Computed formation energy, density and volume per atom for a set of crystals of space group Pm

The table below lists the formation energy, density and volume per atom of 16 crystals of space group Pm, calculated with SevenNet-l3i5 in SevenNet.

```
crystal	formation energy (eV/atom)	density (g/cm³)	volume per atom (Å³)
NiPdPt2Ge4	-0.447	10.95	16.029
Ni6Ir2Si3Ge	-0.498	10.11	12.229
Pd2Pt2Si3Ge	-0.583	10.06	15.675
Ni3Ag2PdSn2	-0.112	9.77	15.623
HfTiH2	-0.424	8.35	11.351
ZrSnPb2O6	-1.907	8.08	14.808
ZrHf2SiO8	-3.086	7.28	11.494
Co3PdSi3Ge	-0.455	7.07	12.929
TaNbSb2O10	-1.920	5.65	14.229
Ge11Sn5	0.042	5.27	27.412
Zn6Al3GaO12	-1.948	5.01	11.075
Ti7NiSi8	-0.704	4.40	14.592
GaAlAs2	-0.417	4.31	23.737
Si5Sn3	0.163	3.99	25.857
Mg2Sc2AlGaO8	-2.888	3.80	11.329
Si3GeSn2P8	-0.005	3.09	24.665
```

In the present data, the volume per atom gives no reliable indication of the density. For any crystal, dividing the mean atomic mass (in u) by the volume per atom (in Å³) and multiplying by 1.6605 yields the density in g/cm³.

For the 4 crystals that contain palladium, the mean density amounts to 9.46 g/cm³. The remaining crystals average 5.78 g/cm³. Among the crystals considered, NiPdPt2Ge4 has the highest density (10.95 g/cm³) and Si3GeSn2P8 the lowest (3.09 g/cm³). Whether each of these crystals can actually be prepared lies outside the scope of such calculations, and several of them are known only as hypothetical structures.